## Exercise on elemental crystals: mean nearest-neighbour distance, density of states near the Fermi level and density

For this exercise we calculated the mean nearest-neighbour distance, density of states near the Fermi level and density of 7 elemental crystals with PW91, using Quantum ESPRESSO, and collected the results in the table.

```
crystal	structure	mean nearest-neighbour distance (Å)	DOS within 0.2 eV of the Fermi level (states/eV per atom)	density (g/cm³)
Zr	hcp	3.188	1.024	6.5
Mg	hcp	3.166	0.418	1.8
Ag	fcc	2.927	0.274	10.1
Ag	P6_3/mmc	2.914	0.277	10.1
Ag	hcp	2.912	0.282	10.1
Tc	fcc	2.739	1.132	11.2
Tc	bcc	2.670	1.465	11.1
```

Crystals with a larger mean nearest-neighbour distance mostly have a lower density, although this is a tendency rather than a strict rule. Compare Zr with Mg. Although Zr has the larger mean nearest-neighbour distance of the two (3.188 Å against 3.166 Å), its density of 6.5 g/cm³ is higher than the 1.8 g/cm³ of Mg. The mean nearest-neighbour distance is largest for Zr, at 3.188 Å, and smallest for Tc (bcc), at 2.670 Å.